Crystals that contain nitrogen: calculated Debye temperature and elastic constant C13

This memo covers 15 crystals that contain nitrogen. For each one the table gives the Debye temperature and elastic constant C13, calculated with HSE06 in the unnamed plane-wave code.

| crystal | structure | elastic Debye temperature (K) | C13 (GPa) |
|---|---|---|---|
| V3MoN4 | P-6m2 | 1017.81 | 148.3 |
| Cr2N | P-31m | 744.32 | 284.3 |
| AgAsN2 | I-42d | 411.73 | 123.8 |
| TaMo3N4 | P-3m1 | 730.41 | 211.9 |
| TaV2N3 | R32 | 827.66 | 141.2 |
| Nb6CN2 | P-31m | 564.60 | 188.6 |
| Zr3C2N | I4/mmm | 755.33 | 112.9 |
| YTaN2 | P6_3/mmc | 608.64 | 139.9 |
| AlWN2 | P3m1 | 529.67 | 162.3 |
| Ti3MoN4 | P-6m2 | 869.67 | 108.9 |
| WMo3N4 | P-3m1 | 729.49 | 229.4 |
| TaN | WC type | 637.57 | 146.3 |
| WMoN2 | P3m1 | 412.45 | 271.2 |
| MgZrN2 | P3m1 | 570.49 | 74.8 |
| LuTaN2 | P6_3/mmc | 556.64 | 137.9 |

Comparing elastic constant C13 with Debye temperature across these crystals gives no recognisable trend.